Mean nearest-neighbour distance and band gap for crystals that contain phosphorus

The values in the table are not measured but calculated: mean nearest-neighbour distance and band gap for 8 crystals that contain phosphorus, obtained with optB88-vdW in CP2K.

```
crystal           mean nearest-neighbour distance (Å)  band gap (eV)
Al2GaP3 (I-4m2)                                 2.380            1.8
GaAlP2 (I-42d)                                  2.381            1.8
Ga5SbAsP3 (P1)                                  2.436            0.5
AlGa3SbAs2P (Pm)                                2.472            0.2
Al5In2As6P (Cm)                                 2.482            1.0
CaPt2P2 (I4/mmm)                                2.532            0.0
TaP (rock salt)                                 2.536            0.0
TaNb2P3 (Amm2)                                  2.554            0.0
```

The 4 crystals that contain aluminium have a mean band gap of 1.2 eV. The others have a mean of 0.1 eV. On the whole, the mean nearest-neighbour distance decreases as the band gap increases. Not every pair follows this. Although Al5In2As6P has a larger band gap than Ga5SbAsP3 (1.0 eV against 0.5 eV), its mean nearest-neighbour distance is larger (2.482 Å against 2.436 Å).